**Band gaps calculated for crystals that contain sulfur**

Calculations with HSE06@PBE, run in GPAW, gave the band gaps of 11 crystals that contain sulfur, which are listed in the table. The geometries came from an earlier relaxation with r2SCAN+D3(BJ). No calculation was needed for the mean atomic mass, which followed from the formula.

| crystal | band gap (eV) | mean atomic mass (u) |
|---|---|---|
| ZnGa2S4 (I-42m) | 3.136 | 48 |
| S3Cl2 (P2_1/c) | 2.724 | 33 |
| SiS2 (P4_2/nmc) | 2.623 | 31 |
| Al2SeS (R3m) | 2.071 | 41 |
| Zr3HfS8 (C2/m) | 1.861 | 59 |
| Al5Ga3Te3Se3S2 (Pm) | 1.598 | 64 |
| GaIn3Se2S2 (P3m1) | 1.419 | 80 |
| SiSeS (P3m1) | 1.384 | 46 |
| ZrHfSe3S (Cm) | 1.267 | 90 |
| In8Te2Se3S3 (Cm) | 1.001 | 94 |
| MoTeS (R3m) | 0.877 | 85 |

On the whole, the band gap was smaller where the mean atomic mass was higher, although the tendency was not strict. Comparing ZnGa2S4 with SiS2 went against the tendency: the mean atomic mass of ZnGa2S4 was higher (48 u against 31 u), yet its band gap was larger (3.136 eV against 2.623 eV). Zr3HfS8 and SiSeS were a further exception: Zr3HfS8 had the higher mean atomic mass of the two (59 u against 46 u), yet its band gap was larger than that of SiSeS (1.861 eV against 1.384 eV). Splitting the table gave a mean band gap of 1.159 eV for the 3 crystals that contain tellurium and of 2.061 eV for the rest.

We did not determine whether every crystal in the list can be made. Some of them exist only on paper, and calculations of this kind do not decide the question.